Here we look at 14 point defects in crystals that contain selenium. Their distance to the site's neighbours and maximum gap near the Fermi level, given in the table, come from calculations with PBE carried out in CP2K.

| crystal | crystal structure | defect | mean distance to neighbours (Å) | max. gap near the Fermi level (eV) |
|---|---|---|---|---|
| Bi2SeO2 | I4/mmm | Br-doped, cell of 25 atoms | 3.6427 | 0.416 |
| RbLuSe2 | R-3m | Cs-doped, cell of 28 atoms | 3.4976 | 1.987 |
| Ca4Te3Se | Pm-3m | Pb-doped, cell of 32 atoms | 3.2086 | 1.795 |
| HfTeSe | – | 14.3% I, sheet | 3.0232 | 0.248 |
| Pb2SeS | R-3m | 14.3% P, +1.5% biaxial strain in the (0001) plane | 2.9304 | 0.350 |
| Cd2SeS | P3m1 | 25% Sb | 2.9099 | 0.248 |
| HfSe2 | – | Bi-doped, sheet, cell of 36 atoms | 2.9079 | 0.900 |
| W3Se2S4 | – | 25% Sb, sheet | 2.8171 | 1.573 |
| ZrSe2 | Pca2_1 | Hf-doped, cell of 24 atoms | 2.7545 | 0.642 |
| Cd3Te2Se | P31m | 8.33% As | 2.6338 | 0.276 |
| WSeS | – | 14.3% As, sheet | 2.5717 | 1.551 |
| Al2GaInSe6 | Cm | 25% Ge | 2.5423 | 0.273 |
| ZnIn2Se4 | I-42m | 25% Si | 2.3337 | 0.549 |
| ZnCdSeS | Pmm2 | N-doped, cell of 32 atoms | 2.0920 | 0.734 |

No clear connection between the maximum gap near the Fermi level and the distance to the site's neighbours can be read from these values.